Computed minimum direct gaps of crystals that contain potassium

The table lists 13 crystals that contain potassium with their minimum direct gaps. We calculated these values with G0W0@LDA, using ABINIT. Before computing these properties, we relaxed each structure with PBEsol. The mean atomic mass is not a computed result. It follows directly from the chemical formula.

```
crystal           structure  mean atomic mass (u)  minimum direct gap (eV)
KH                rock salt                 20.05                    5.901
KMgF3      cubic perovskite                 24.08                   11.973
KF                rock salt                 29.05                   10.204
KTiCuN2               P-4m2                 35.70                    2.122
KNbO3                   R3m                 36.00                    4.506
KNbO3                  P4mm                 36.00                    3.805
K2S            antifluorite                 36.75                    4.318
KNaMg2As2              P4mm                 43.42                    1.530
K2BrCl               P4/mmm                 48.39                    6.866
K3TeF                 Pm-3m                 52.78                    3.990
K3Sb                  Fm-3m                 59.76                    1.363
K2IBr                P4/mmm                 71.25                    6.232
KI                rock salt                 83.00                    6.051
```

At 11.973 eV, KMgF3 shows the largest minimum direct gap of the set. K3Sb shows the smallest, with 1.363 eV. The mean atomic mass and the minimum direct gap show no clear relation in this table. We separate the 3 crystals that contain fluorine from the rest. Their mean minimum direct gap is 8.722 eV, against 4.269 eV for the others.